The following table gives calculated values for 14 point defects in crystals that contain germanium: the distance to the site's neighbours, change in volume per atom and density of states near the Fermi level, obtained with PBEsol in GPAW 26.7.0.

| crystal | crystal structure | defect | mean distance to neighbours (Å) | change in volume (%) | DOS within 0.4 eV of the Fermi level (states/eV per atom) |
|---|---|---|---|---|---|
| Li2ZnGe | F-43m | Cu-doped, cell of 32 atoms | 2.5704 | -1.33 | 0.07 |
| Si7Ge3Sn2 | P3m1 | 14.3% P | 2.4141 | -0.59 | 0.19 |
| Si4Ge3C | R3m | P-doped, cell of 32 atoms | 1.8514 | -0.40 | 0.13 |
| W2Si3Ge | Cmmm | Mo-doped, cell of 24 atoms | 2.6142 | -0.08 | 0.17 |
| TiWGe2 | Pmm2 | 12.5% Ga | 2.8011 | -0.03 | 0.50 |
| SiGe2C | P-4m2 | Ga-doped, cell of 32 atoms | 2.3692 | 0.19 | 0.16 |
| Si4GeSn3 | P-43m | 16.7% Sb | 2.6294 | 0.46 | 0.25 |
| Ge | diamond | 6.25% Al | 2.4515 | 0.52 | 0.16 |
| NbGeSb | P4/nmm | Pb-doped, cell of 24 atoms | 3.0551 | 0.58 | 0.27 |
| Ti2Si3Ge | C222 | Ga-doped, cell of 24 atoms | 2.8549 | 1.03 | 0.40 |
| Ti2SiGe | Pmmm | In-doped, cell of 32 atoms | 2.8227 | 1.09 | 0.64 |
| Si2GeSn | R3m | 25% Sb, −2.4% biaxial strain in the (0001) plane | 2.7852 | 1.17 | 0.19 |
| Si4Ge5Sn | R3m | Sb-doped, cell of 30 atoms | 2.6578 | 2.06 | 0.15 |
| Ge5C3 | Pmm2 | 16.7% P | 2.3077 | 8.25 | 0.16 |

- With 0.64 states/eV per atom, the density of states near the Fermi level of In-doped Ti2SiGe is the highest in the table. The density of states near the Fermi level of Cu-doped Li2ZnGe, 0.07 states/eV per atom, is the lowest.
- On the whole, the density of states near the Fermi level and the distance to the site's neighbours rise together: where the density of states near the Fermi level is higher, the distance to the site's neighbours is mostly larger too.
- An exception can be seen in Si7Ge3Sn2 with 14.3% P and Sb-doped Si4Ge5Sn. With a density of states near the Fermi level of 0.19 states/eV per atom against 0.15 states/eV per atom, Si7Ge3Sn2 with 14.3% P has the higher density of states near the Fermi level, and still its distance to the site's neighbours is smaller: 2.4141 Å against 2.6578 Å for Sb-doped Si4Ge5Sn.
- Likewise, the tendency does not hold for Ge5C3 with 16.7% P and Cu-doped Li2ZnGe. Ge5C3 with 16.7% P has the higher density of states near the Fermi level of the two (0.16 states/eV per atom, while Cu-doped Li2ZnGe has 0.07 states/eV per atom), and yet its distance to the site's neighbours (2.3077 Å) is smaller than that of Cu-doped Li2ZnGe (2.5704 Å).
- A mean density of states near the Fermi level of 0.51 states/eV per atom is found for the 3 crystals that contain titanium, against 0.17 states/eV per atom for the remaining ones.